Each row of the table is one of 6 crystals of space group P-6m2 that contain bismuth. The columns give the lattice parameter a and Fermi velocity. All entries were obtained with PBE in Quantum ESPRESSO 7.5.

```
crystal,a (Å),mean Fermi velocity (×10⁵ m/s)
Mn2BiSb,4.200,5.208
Ni2BiSb,4.067,5.840
Cu2BiSb,4.310,7.785
Pd2BiSb,4.220,7.843
Ag2BiSb,4.539,7.920
Mg2Bi,5.148,8.491
```

Mg2Bi has the highest Fermi velocity of the table, 8.491 ×10⁵ m/s. Mn2BiSb has the lowest, 5.208 ×10⁵ m/s. In most pairs of crystals, the one with the higher Fermi velocity also has the larger lattice parameter a. Ni2BiSb does not fit this pattern when set beside Mn2BiSb. Its Fermi velocity is higher, 5.840 ×10⁵ m/s against 5.208 ×10⁵ m/s. Its lattice parameter a is smaller, 4.067 Å against 4.200 Å.